Crystals that contain yttrium: calculated band gaps

Listed here are 11 crystals that contain yttrium together with their band gaps, as calculated in SIESTA at the vdW-DF-cx level. The crystal structures were relaxed beforehand with PBEsol. Unlike the other columns, the mean atomic mass is fixed by the formula and was not calculated.

| crystal | structure | mean atomic mass (u) | band gap (eV) |
|---|---|---|---|
| Y2Si2O7 | C2/m | 31.5 | 4.94 |
| YSc4N5 | R-3m | 33.9 | 0.00 |
| Y2Sc3N5 | I4/mmm | 38.3 | 0.00 |
| YSc4InN6 | Cm | 39.0 | 0.47 |
| LaYScAlO6 | I-4 | 39.6 | 3.52 |
| Y2SO2 | P-3m1 | 48.4 | 2.85 |
| LaY3O6 | R3 | 50.2 | 4.25 |
| Y4AlGaIn4N10 | P2/m | 52.6 | 1.35 |
| Y2Ni2BiSb | R3m | 104.3 | 0.29 |
| Y2Pd2BiSb | R3m | 120.2 | 0.15 |
| YPt5 | P6/mmm | 177.4 | 0.00 |

No clear trend links the mean atomic mass to the band gap among these crystals. Averaged over the 4 crystals that contain oxygen, the band gap is 3.89 eV, compared with 0.32 eV for the others.